We calculated the defect formation energy and maximum shift of a host atom of 8 point defects in crystals that contain silver with PBE. The calculations used VASP. The table gives the results.

```
crystal   crystal structure                                                               defect  defect formation energy (eV)  max. shift of a host atom (Å)
GaAgO2             P6_3/mmc                                    Ga interstitial, cell of 33 atoms                         2.410                           1.41
AgSbTe2                R-3m                                         Te vacancy, cell of 27 atoms                         1.445                           0.29
SrAg2                  Imma                                         Sr vacancy, cell of 23 atoms                         1.292                           0.12
Ag3As              P6_3/mmc                                    Ag interstitial, cell of 25 atoms                         1.230                           0.73
AgNO3                   R3c                                         Ag vacancy, cell of 39 atoms                         0.486                           0.26
CuAgO                  Cmme                                         Ag vacancy, cell of 23 atoms                         0.450                           0.10
Al3Ag                   P-1                                  Al-on-Ag antisite, cell of 32 atoms                         0.043                           0.05
Cu3AgBr4              P-42m  Ag vacancy, −2% biaxial strain in the (001) plane, cell of 31 atoms                        -0.514                           0.19
```

The highest defect formation energy in the table belongs to the Ga interstitial in GaAgO2 (2.410 eV). The lowest defect formation energy belongs to the Ag vacancy in Cu3AgBr4 (-0.514 eV). The defect formation energy largely follows the maximum shift of a host atom. Crystals with a larger maximum shift of a host atom mostly show a higher defect formation energy. An exception is the Ag vacancy in AgNO3. Its maximum shift of a host atom of 0.26 Å is larger than the 0.12 Å of the Sr vacancy in SrAg2. Its defect formation energy of 0.486 eV is lower than the 1.292 eV of the Sr vacancy in SrAg2.